### Computed values of minimum direct gap, ionisation energy and electron affinity, films that contain potassium

For 9 films that contain potassium, we calculated the minimum direct gap, ionisation energy and electron affinity with HSE06@PBE, using GPAW. The results are collected in the following table. The atomic positions and cell shapes were relaxed with PBEsol first.

| crystal | crystal structure | film | minimum direct gap (eV) | ionisation energy (eV) | electron affinity (eV) |
|---|---|---|---|---|---|
| KSbF6(001) | Fm-3m | 4.5 Å | 8.0 | 11.3 | 3.3 |
| KAlTe2(101) | I4/mcm | 10.7 Å | 2.7 | 5.2 | 2.6 |
| KNaSe(110) | half-Heusler | 7.7 Å | 2.7 | 4.6 | 2.0 |
| K3Sb(0001) | P6_3/mmc | 21.4 Å | 1.0 | 2.7 | 1.7 |
| K4PdPt(11-20) | R-3m | 5.4 Å | 1.5 | 2.9 | 1.7 |
| K4TeSe(11-20) | R-3m | 5.6 Å | 2.6 | 4.1 | 1.6 |
| RbKPtC2(11-20) | – | 10 Å, Rb at the surface | 1.7 | 2.7 | 1.1 |
| K4C4S3N4O(010) | – | 13 Å, O at the surface | 5.3 | 6.4 | 1.1 |
| K2MgH2F2(001) | I4/mmm | 13.3 Å | 4.7 | 5.1 | 0.7 |

- In most cases, the crystal with the higher ionisation energy also has the larger minimum direct gap.
- This does not hold for KAlTe2(101) and K2MgH2F2(001). The ionisation energy of KAlTe2(101) is higher (5.2 eV against 5.1 eV), but its minimum direct gap of 2.7 eV is smaller than the 4.7 eV of K2MgH2F2(001).
- The largest minimum direct gap in the table belongs to KSbF6(001), with 8.0 eV, and the smallest to K3Sb(0001), with 1.0 eV.